This table holds calculated mean nearest-neighbour distance, surface energy and ionisation energy for 6 films with (11-20) faces. The method is RPBE, and the program is SIESTA.

| crystal | crystal structure | film | mean nearest-neighbour distance (Å) | surface energy (J/m²) | ionisation energy (eV) |
|---|---|---|---|---|---|
| InBP2(11-20) | R3m | 3.7 Å | 2.082 | 0.035 | 5.18 |
| MgSnAs2(11-20) | R3m | 4.3 Å | 2.602 | 0.342 | 5.18 |
| CsLaNF(11-20) | R3m | 5.8 Å | 2.472 | 0.443 | 1.30 |
| Al2PN(11-20) | R3m | 6.9 Å | 1.996 | 0.468 | 5.12 |
| Si2Pb(11-20) | P3m1 | 4.2 Å | 2.531 | 0.493 | 4.72 |
| GaAlP2(11-20) | R3m | 5.8 Å | 2.383 | 0.795 | 5.42 |

The highest ionisation energy belongs to GaAlP2(11-20) (5.42 eV), the lowest to CsLaNF(11-20) (1.30 eV). Sorting by ionisation energy leaves the mean nearest-neighbour distance without a clear pattern. For MgSnAs2(11-20) and Al2PN(11-20), ionisation energy is nearly equal (5.18 eV against 5.12 eV), while mean nearest-neighbour distance differs clearly (2.602 Å against 1.996 Å).